### The minimum direct gap and electron affinity of films that contain magnesium from calculation

Listed below are the minimum direct gap and electron affinity of 9 films that contain magnesium. All values were calculated with PBE+D3(BJ) in Quantum ESPRESSO. All crystal structures were relaxed beforehand with PBE.

```
crystal             crystal structure                     film  minimum direct gap (eV)  electron affinity (eV)
MgO(001)                    rock salt                    4.2 Å                      3.3                     2.0
MgZnO2(11-20)                    P3m1                    6.6 Å                      2.2                     3.6
MgSiN2(11-20)                     R3m                    4.6 Å                      1.4                     3.8
Mg2SO(110)                     P4/mmm                   19.4 Å                      3.1                     2.5
MgZn4S5(11-20)                      –    8 Å, S at the surface                      2.6                     3.5
Mg3Te2Se(10-10)                     –  12 Å, Se at the surface                      2.4                     3.5
MgTe(10-10)                         –  12 Å, Te at the surface                      2.4                     3.4
Mg2Zn8Te5S5(11-20)                  –   8 Å, Te at the surface                      2.3                     3.3
Mg3Te2S(10-10)                      –   12 Å, S at the surface                      2.4                     3.4
```

The crystals with a larger electron affinity mostly have a smaller minimum direct gap. Against this tendency, MgZn4S5(11-20) has a larger electron affinity than Mg2Zn8Te5S5(11-20) (3.5 eV and 3.3 eV) and still a larger minimum direct gap (2.6 eV and 2.3 eV). Crystals that contain oxygen (3 in the table) average 2.7 eV in electron affinity, the others 3.5 eV. Of all entries, MgSiN2(11-20) has the largest electron affinity and MgO(001) the smallest electron affinity, with 3.8 eV and 2.0 eV.